### A look at outward shift of the neighbours, maximum shift of a host atom and maximum atomic spin moment in point defects in crystals that contain magnesium

For 10 point defects in crystals that contain magnesium, we calculated the outward shift of the neighbours, maximum shift of a host atom and maximum atomic spin moment. The calculations used PBEsol and were carried out in VASP.

```
crystal    crystal structure                                                                  defect  mean outward shift of neighbours (Å)  max. shift of a host atom (Å)  max. spin moment of an atom (μB)
MgSn2Br6               P-31m                                            Br vacancy, cell of 26 atoms                                 -0.21                           0.48                             0.192
MgCr2O4             I4_1/amd                                             O vacancy, cell of 27 atoms                                 -0.07                           0.13                             2.786
MgMnO2                P2_1/m                       Mn-on-Mg antisite (site 2 of 2), cell of 32 atoms                                  0.05                           0.08                             4.319
MgZnGeO4                Imma                                            Mg vacancy, cell of 27 atoms                                  0.08                           0.08                             0.318
Na2MgSn             P6_3/mmc  Mg vacancy, +1.5% biaxial strain in the (0001) plane, cell of 31 atoms                                  0.11                           0.24                             0.010
MgFeF4                  Cmmm                                            Fe vacancy, cell of 23 atoms                                  0.12                           0.20                             4.058
Mg2SiGeN4                 Pc                              Mg vacancy (site 1 of 2), cell of 31 atoms                                  0.17                           0.25                             0.285
Mg3CdF8                 Pmmm                              Mg vacancy (site 3 of 3), cell of 35 atoms                                  0.18                           0.29                             0.234
Mg2Hf3O8              P6_3mc                              Mg vacancy (4-fold site), cell of 25 atoms                                  0.21                           0.24                             0.503
Mg2Zn3O5               I-4m2                              Zn vacancy (site 1 of 2), cell of 49 atoms                                  0.22                           0.23                             0.224
```

Of all the crystals here, the Mn-on-Mg antisite in MgMnO2 has the largest maximum atomic spin moment, at 4.319 μB. The Mg vacancy in Na2MgSn has the smallest, at 0.010 μB. Look down the table, and a pattern appears. A larger maximum shift of a host atom generally goes with a smaller maximum atomic spin moment. The Fe vacancy in MgFeF4 and the Mg vacancy in MgZnGeO4 go against this tendency. The Fe vacancy in MgFeF4 has the larger maximum shift of a host atom, 0.20 Å against 0.08 Å. Yet its maximum atomic spin moment is larger, 4.058 μB against 0.318 μB.